## Computed Young's modulus, elastic constant C12 and elastic constant C13 for a set of crystals of three elements

Calculations with PET-OMAD-S in UPET 0.3.1 gave the Young's modulus, elastic constant C12 and elastic constant C13 of the 9 crystals of three elements shown below.

```
crystal,structure,Young's modulus (GPa),C12 (GPa),C13 (GPa)
Ba2HgH6,I4/mmm,51.81,8,25.3
LiLaAg2,P4/mmm,40.62,18,33.7
Ga3InAs4,P-4m2,81.14,25,46.5
Cd3SnTe4,P4/mmm,58.01,45,24.0
LaAlGe,I4_1md,103.61,50,53.4
Bi2SeO2,I4/mmm,81.70,63,34.9
ZnCO3,R-3c,151.14,107,72.7
TiRu5W4,P4/mmm,302.56,141,219.9
WMoC2,P-3m1,607.63,188,217.4
```

- The elastic constant C13 and the Young's modulus broadly increase together across the table.
- The trend does not hold for LiLaAg2 against Cd3SnTe4. Although LiLaAg2 has a higher elastic constant C13, 33.7 GPa compared with 24.0 GPa, its Young's modulus of 40.62 GPa is lower than the 58.01 GPa of Cd3SnTe4.
- TiRu5W4 and WMoC2 are close in elastic constant C13, at 219.9 GPa and 217.4 GPa, yet well apart in Young's modulus, at 302.56 GPa and 607.63 GPa.
- Of all entries, TiRu5W4 has the highest elastic constant C13, at 219.9 GPa. Cd3SnTe4 has the lowest, at 24.0 GPa.